## Computed entropy at 298 K, minimum direct gap and volume per atom of crystals of space group P6_3/mmc

For 9 crystals of space group P6_3/mmc I calculated the entropy at 298 K, minimum direct gap and volume per atom with PBEsol, running the calculations in VASP. The results are in the table that follows.

```
crystal,entropy at 298 K (J/(K·mol of atoms)),minimum direct gap (eV),volume per atom (Å³)
K3P,45.63,0.35,34.281
Na3Sb,42.73,0.43,28.839
BaLiAs,37.02,0.84,26.347
Li3N,14.58,2.13,8.428
BaO,34.70,2.16,24.109
KLiTe,39.37,2.37,30.254
CaSe,36.16,2.46,31.071
AlInO3,16.08,2.60,10.930
YCuO2,25.04,2.72,15.067
```

As a tendency, the volume per atom and the entropy at 298 K rise together in this table. The tendency does not hold for CaSe and Na3Sb. The volume per atom of CaSe is 31.071 Å³ and that of Na3Sb is 28.839 Å³, but the entropy at 298 K of CaSe, 36.16 J/(K·mol of atoms), is lower than the 42.73 J/(K·mol of atoms) of Na3Sb. If I take the 3 crystals that contain oxygen, their entropies at 298 K average 25.27 J/(K·mol of atoms). For the rest of the table the average is 35.91 J/(K·mol of atoms). The entropy at 298 K ranges from 14.58 J/(K·mol of atoms) for Li3N to 45.63 J/(K·mol of atoms) for K3P.